Crystals that contain oxygen: elastic constant C11, shear modulus and elastic constant C12

For 8 crystals that contain oxygen, the elastic constant C11, shear modulus and elastic constant C12 were calculated with MACE-MPA-0+D3(BJ) using MACE and are given below.

| crystal | structure | C11 (GPa) | shear modulus (GPa) | C12 (GPa) |
|---|---|---|---|---|
| CsLaAu4O8 | I-4 | 125.3 | 33.3 | 68.2 |
| Ga2InCuO4 | P-6m2 | 242.5 | 61.7 | 97.6 |
| Ba2SrZrTi2O9 | P-3m1 | 303.9 | 99.9 | 100.6 |
| Sr3ZrTi2O9 | P-3m1 | 304.3 | 100.5 | 104.1 |
| MgHfO3 | R32 | 269.3 | 77.8 | 115.5 |
| Y3GaO6 | R3 | 257.3 | 56.9 | 139.6 |
| YScO3 | R32 | 284.0 | 71.1 | 141.3 |
| MgZnGe2O6 | R3 | 341.1 | 79.2 | 141.5 |

As a rule, crystals whose elastic constant C11 is higher also have a higher shear modulus. An exception is formed by Y3GaO6 and Ga2InCuO4: Y3GaO6 has the higher elastic constant C11 (257.3 GPa against 242.5 GPa), yet its shear modulus is lower (56.9 GPa against 61.7 GPa). The shear modulus ranges from 33.3 GPa for CsLaAu4O8 to 100.5 GPa for Sr3ZrTi2O9.